# Values of electron affinity, band gap and ionisation energy in films that contain bismuth

For 7 films that contain bismuth, the table reports the electron affinity, band gap and ionisation energy as calculated with PBE+D4 in VASP. The crystal structures come from an earlier relaxation with a different method, PBEsol.

| crystal | crystal structure | film | electron affinity (eV) | band gap (eV) | ionisation energy (eV) |
|---|---|---|---|---|---|
| Bi2O3(010) | P2_1/c | 4.0 Å | 2.166 | 3.1 | 5.262 |
| Bi2SeO2(101) | I4/mmm | 11.1 Å | 3.172 | 1.4 | 4.544 |
| K2ZnCdBi2(11-20) | P-6m2 | 9.6 Å | 3.183 | 0.6 | 3.808 |
| BiSb3Te5Se(010) | Cm | 4.3 Å | 3.527 | 1.2 | 4.775 |
| Bi2TeO2(101) | I4/mmm | 3.8 Å | 3.577 | 1.0 | 4.543 |
| AlBBiAs(11-20) | R3m | 3.9 Å | 3.854 | 1.1 | 4.924 |
| BiSeCl(001) | Pnma | 11.2 Å | 4.205 | 1.7 | 5.916 |

In most pairs of crystals, the one with the larger band gap also has the higher ionisation energy. One exception involves Bi2SeO2(101) and AlBBiAs(11-20). The band gap of Bi2SeO2(101) (1.4 eV) exceeds that of AlBBiAs(11-20) (1.1 eV), while its ionisation energy (4.544 eV) is lower than that of AlBBiAs(11-20) (4.924 eV). Averaged over the 3 crystals that contain oxygen, the band gap is 1.8 eV. The remaining crystals average 1.1 eV. The band gap ranges from 0.6 eV for K2ZnCdBi2(11-20) to 3.1 eV for Bi2O3(010).